Calculated mean nearest-neighbour distance, band gap and formation energy of crystals that contain yttrium

I computed the mean nearest-neighbour distance, band gap and formation energy of 13 crystals that contain yttrium at the PBEsol level with VASP, and the table below summarizes the values. I derived the mean atomic mass from the chemical formula, not from the calculations.

```
crystal,structure,mean nearest-neighbour distance (Å),band gap (eV),formation energy (eV/atom),mean atomic mass (u)
Y2CdPdSn4,P4/mmm,3.1085,0.00,-0.5957,108.9
YTaW2Mo2,Imm2,2.8188,0.00,0.1013,138.2
Y3SiGeF,P-4m2,2.5935,0.00,-1.2205,64.4
YCo3Ir2,P6/mmm,2.5618,0.00,-0.1313,108.4
YSc7N8,P2/m,2.2383,0.00,-2.0396,32.2
YCuSeO,R3m,2.2231,0.91,-1.8169,61.9
KYHf2O6,Amm2,2.1263,3.99,-3.3312,58.1
YScO3,R3c,2.0924,4.55,-3.6498,36.4
BaYMnCuO5,P4mm,2.0544,0.00,-2.3167,47.2
LuY3Al2O9,P31m,2.0115,3.88,-3.3446,42.6
Y2MgGeO6,P4/mmm,1.9875,2.68,-2.7186,37.1
Y3Ge6N11,P4bm,1.9019,2.72,-0.6637,42.8
YGa3Cu4O8,C2/m,1.8870,0.87,-1.5872,42.5
```

I find a mean band gap of 2.41 eV for the 7 crystals that contain oxygen, and 0.45 eV for the rest. There is a general tendency for the band gap to be smaller when the formation energy is higher. This does not hold for Y3Ge6N11 and BaYMnCuO5. Although the formation energy of Y3Ge6N11 is higher (−0.6637 eV/atom compared with −2.3167 eV/atom), its band gap of 2.72 eV is larger than the 0.00 eV of BaYMnCuO5.